Indium vacancies, calculated outward shift of the neighbours, maximum shift of a host atom and defect formation energy

The following values of outward shift of the neighbours, maximum shift of a host atom and defect formation energy were calculated for 12 indium vacancies with PBEsol, using VASP 6.6.1.

```
crystal      crystal structure                                       defect  mean outward shift of neighbours (Å)  max. shift of a host atom (Å)  defect formation energy (eV)
In3Sb2As                  P3m1  In vacancy (next to 4 Sb), cell of 23 atoms                                -0.484                           0.55                           2.2
AlInSbN                   P3m1                 In vacancy, cell of 35 atoms                                 0.527                           0.53                           0.9
In4As3P                    R3m   In vacancy (site 3 of 4), cell of 31 atoms                                -0.231                           0.52                           3.8
GaInAs2                   P3m1   In vacancy (site 3 of 3), cell of 35 atoms                                -0.440                           0.50                           2.7
Al2GaIn3Sb6              P-4m2   In vacancy (site 2 of 2), cell of 23 atoms                                -0.430                           0.43                           2.3
In3BiO6                     R3   In vacancy (site 3 of 3), cell of 29 atoms                                 0.252                           0.38                           5.2
AlInSbAs                  P3m1  In vacancy (next to 4 As), cell of 35 atoms                                -0.325                           0.37                           2.9
AlGaIn2O6                P-6m2                 In vacancy, cell of 29 atoms                                 0.250                           0.27                           8.9
VInC2                      R3m                 In vacancy, cell of 27 atoms                                 0.013                           0.26                           4.6
AlIn2N3                 Cmc2_1   In vacancy (site 2 of 2), cell of 23 atoms                                 0.187                           0.21                           6.4
YSc2InN4                  P2/m                 In vacancy, cell of 31 atoms                                 0.114                           0.14                           4.8
Sc2InN3                 P2_1/m                 In vacancy, cell of 23 atoms                                 0.092                           0.11                           5.0
```

As a rule, though with exceptions, the crystals with a higher defect formation energy have a smaller maximum shift of a host atom. The tendency does not hold for the In vacancy in In3BiO6 and the In vacancy in VInC2. Although the In vacancy in In3BiO6 has the higher defect formation energy, 5.2 eV compared with 4.6 eV, its maximum shift of a host atom of 0.38 Å is larger than the 0.26 Å of the In vacancy in VInC2. Crystals that contain arsenic, 4 in number, average a maximum shift of a host atom of 0.48 Å. The rest average 0.29 Å.